We look at 9 point defects in crystals that contain nitrogen. Their distance to the site's neighbours and change in volume per atom were calculated with CHGNet 0.3.0. The code was the chgnet package.

| crystal | crystal structure | defect | mean distance to neighbours (Å) | change in volume (%) |
|---|---|---|---|---|
| ZnAl6SnN8 | Pm | O-doped, cell of 32 atoms | 2.04 | 0.43 |
| GaInAsN | Pmm2 | 12.5% Si, −2% biaxial strain in the (100) plane | 2.43 | 0.33 |
| Ga5InN6 | Pm | 16.7% C | 1.99 | 2.47 |
| Al3In5N8 | P3m1 | Pb-doped, cell of 48 atoms | 2.25 | 0.84 |
| GaIn2N3 | P3m1 | Zn-doped, cell of 24 atoms | 2.06 | −2.42 |
| Sc2AlN3 | Immm | 16.7% C | 2.20 | 2.75 |
| Y2Sc3N5 | Immm | 10% C | 2.40 | 0.82 |
| Fe3N | P6_322 | 16.7% C | 1.91 | 0.18 |
| GaN | wurtzite | P-doped, cell of 36 atoms | 2.26 | 3.91 |

P-doped GaN has the largest change in volume per atom, at 3.91 %. Zn-doped GaIn2N3 has the smallest, at −2.42 %. Sorting by distance to the site's neighbours gives no clear order in change in volume per atom. The two look unrelated in this set. O-doped ZnAl6SnN8 and Zn-doped GaIn2N3 have nearly the same distance to the site's neighbours: 2.04 Å and 2.06 Å. Their change in volume per atom differs clearly: 0.43 % against −2.42 %.